Electron affinity, ionisation energy and minimum direct gap of films that contain oxygen

The table lists the electron affinity, ionisation energy and minimum direct gap of 9 films that contain oxygen, calculated with PBEsol in CP2K 2026.2. The crystal structures were relaxed beforehand with PBE.

```
crystal          crystal structure    film  electron affinity (eV)  ionisation energy (eV)  minimum direct gap (eV)
HfO2(001)                     Pbca   5.1 Å                    4.15                   7.322                    3.210
SnSiO4(010)                   Cmmm  13.0 Å                    5.90                   7.286                    1.411
SrMoO4(001)                 I4_1/a  12.2 Å                    3.55                   7.185                    3.639
KAlMo2O8(10-10)              P-3m1   4.9 Å                    5.89                   6.337                    0.727
Mg5ZnO6(100)                  C2/m   6.4 Å                    2.31                   5.204                    3.039
Cu2O(111)                    Pn-3m   7.5 Å                    4.59                   5.076                    0.488
ZrO2(100)                 P4_2/nmc   5.4 Å                    2.26                   4.974                    2.711
AgBiO2(110)                 Pmc2_1  10.6 Å                    2.87                   4.339                    1.638
Ba2HfO4(001)                I4/mmm   6.8 Å                    0.94                   3.646                    2.812
```

The electron affinity is largest for SnSiO4(010) (5.90 eV) and smallest for Ba2HfO4(001) (0.94 eV). Ionisation energy and electron affinity mostly rise together: a higher ionisation energy usually means a larger electron affinity. HfO2(001) and KAlMo2O8(10-10) go against this. HfO2(001) has the higher ionisation energy (7.322 eV against 6.337 eV), yet its electron affinity is smaller: 4.15 eV against 5.89 eV. SrMoO4(001) and Cu2O(111) also depart from the tendency: the ionisation energy of SrMoO4(001), 7.185 eV, is higher than that of Cu2O(111), 5.076 eV, but the electron affinity of SrMoO4(001), 3.55 eV, is smaller than that of Cu2O(111), 4.59 eV.